Here we list 9 elemental crystals together with their density of states near the Fermi level and volume per atom. The values are results of r2SCAN calculations that we run in the unnamed code.

```
crystal  structure  DOS within 0.2 eV of the Fermi level (states/eV per atom)  volume per atom (Å³)
Na            C2/m                                                       0.46                 37.73
Bi            R-3m                                                       0.07                 36.69
Sn           P-62m                                                       0.56                 27.05
Cd             hcp                                                       0.21                 21.99
Ti          I4/mmm                                                       1.95                 17.22
S             Cmmm                                                       0.43                 16.95
Mo            Ibam                                                       1.02                 15.92
Pt             bcc                                                       0.90                 15.48
Pd             hcp                                                       2.17                 14.99
```

The table places Na at one end of the volume per atom range, with 37.73 Å³, and Pd at the other, with 14.99 Å³. The table shows a tendency for density of states near the Fermi level to fall where volume per atom rises. Compare Na with Cd: Na has the larger volume per atom, 37.73 Å³ against 21.99 Å³, while its density of states near the Fermi level of 0.46 states/eV per atom is higher than the 0.21 states/eV per atom of Cd. Ti and S have nearly the same volume per atom (17.22 Å³ and 16.95 Å³), but clearly different densities of states near the Fermi level (1.95 states/eV per atom and 0.43 states/eV per atom).